For 19 crystals that contain lead we collect here the formation energy, minimum direct gap and mean nearest-neighbour distance, obtained from calculations with rVV10 in the unnamed code. Only the mean atomic mass is not a calculated quantity here. It is determined by the chemical formula.

```
crystal    structure  mean atomic mass (u)  formation energy (eV/atom)  minimum direct gap (eV)  mean nearest-neighbour distance (Å)
NbPb2SbO6       Pmm2                  72.5                       -1.80                     1.21                                 2.07
LaNbPb2O6       Pmm2                  74.2                       -2.36                     1.90                                 2.11
MgPbSe2         P3m1                  97.4                       -0.76                     1.42                                 2.69
LuPbAsI2       P-6m2                 142.2                       -0.60                     0.81                                 3.07
Pb2SO          P-4m2                 115.6                       -0.62                     0.44                                 2.67
Sc2PbTe4        R-3m                 115.4                       -0.90                     0.96                                 3.00
GePbI2Br2       P2/m                 115.6                       -0.92                     1.76                                 2.99
ZnPbO2          Pmma                  76.1                       -1.18                     0.82                                 2.12
PbO           P6_3mc                 111.6                       -1.18                     1.82                                 2.30
CdGePb2O4       I4mm                  82.9                       -1.09                     0.82                                 2.25
ZnPbSe2       P6_3mc                 107.6                       -0.51                     0.89                                 2.61
Pb3SeO6         Cmcm                  79.7                       -1.09                     1.68                                 2.00
ZnPb2H6       P2_1/c                  54.0                        0.33                     1.67                                 1.84
YPbAsI2        P-6m2                 125.0                       -0.65                     0.64                                 3.09
ScPbPCl2       P-6m2                  70.8                       -0.85                     0.86                                 2.78
Pb4TeSeSO         Pm                 135.4                       -0.62                     0.93                                 2.68
PbSe       rock salt                 143.1                       -0.58                     0.36                                 3.12
PbI2            R-3m                 153.7                       -0.99                     1.99                                 3.28
CdPbPF        P4/nmm                  92.4                       -0.88                     0.98                                 2.66
```

The mean nearest-neighbour distance is largest for PbI2 (3.28 Å) and smallest for ZnPb2H6 (1.84 Å). On the whole, the mean atomic mass is higher in crystals whose mean nearest-neighbour distance is larger, although not in every case. One exception is ScPbPCl2: its mean nearest-neighbour distance of 2.78 Å is larger than that of PbO (2.30 Å), but its mean atomic mass, 70.8 u, is lower than the 111.6 u of PbO. It is instructive to look at Pb4TeSeSO and CdPbPF. Their mean nearest-neighbour distance hardly differs (2.68 Å, 2.66 Å), but the mean atomic mass of Pb4TeSeSO is 135.4 u and that of CdPbPF is 92.4 u.